Here we look at 8 crystals that contain caesium. Their maximum zone-centre phonon frequency without LO shift, mean nearest-neighbour distance and band gap, as listed below, are results of calculations with PBEsol, performed in VASP 6.6.1.

```
crystal             structure  max. phonon at Γ, no LO shift (cm⁻¹)  mean nearest-neighbour distance (Å)  band gap (eV)
CsCuO                    Cmcm                                622.74                                2.219           1.10
CsS2                   I4/mmm                                594.70                                2.421           0.00
CsSrH3       cubic perovskite                               1059.81                                2.600           2.52
CsMg4P3                P4/mmm                                356.82                                2.710           1.27
CsCd4P3                P4/mmm                                263.53                                2.774           0.43
Cs4SeS4                 P-43m                                280.45                                2.871           1.47
Cs2HgSe2                 Pbam                                255.89                                2.929           1.86
Cs3Rb2I3Br2            I4/mmm                                 87.05                                3.591           3.67
```

The mean nearest-neighbour distance ranges from 2.219 Å for CsCuO to 3.591 Å for Cs3Rb2I3Br2. In most cases, a crystal whose mean nearest-neighbour distance is larger has a maximum zone-centre phonon frequency without LO shift that is lower. The trend does not hold for CsSrH3 and CsCuO. Although the mean nearest-neighbour distance of CsSrH3 is larger (2.600 Å compared with 2.219 Å), its maximum zone-centre phonon frequency without LO shift of 1059.81 cm⁻¹ is higher than the 622.74 cm⁻¹ of CsCuO.